Minimum optical phonon frequency and elastic constant C33 of crystals that contain copper

Calculations with PET-MAD-S 1.6 in UPET 0.3.1 give the minimum optical phonon frequency and elastic constant C33 shown here. The set holds 10 crystals that contain copper.

| crystal | structure | min. optical phonon at Γ (cm⁻¹) | C33 (GPa) |
|---|---|---|---|
| TiAl2Cu | P-6m2 | 123.62 | 219 |
| LiCu4Sb2P | P4/mmm | -101.04 | 123 |
| NaCuAs | P6_3/mmc | 44.86 | 45 |
| Y2CuAuSb4 | P-4m2 | 22.14 | 78 |
| Cu6TeSeS4 | P3m1 | 27.71 | 123 |
| NbCu2 | P6_422 | -81.38 | 246 |
| Cu2AgPt | I4/mmm | 107.55 | 164 |
| CuSnPF | P4/mmm | 43.76 | 320 |
| NbCu5 | P6_322 | 37.60 | 267 |
| LiCuHBr | R3m | 114.23 | 63 |

No clear link between elastic constant C33 and minimum optical phonon frequency appears here. At the top of the range is TiAl2Cu, with the highest minimum optical phonon frequency: 123.62 cm⁻¹. At the bottom is LiCu4Sb2P, with -101.04 cm⁻¹. Some entries in the table are negative. These are imaginary frequencies, written with a minus sign. They tell us that the structure is unstable as given. Keep in mind one limit. These calculations cannot tell whether every crystal here can be made. Some of them exist only on paper.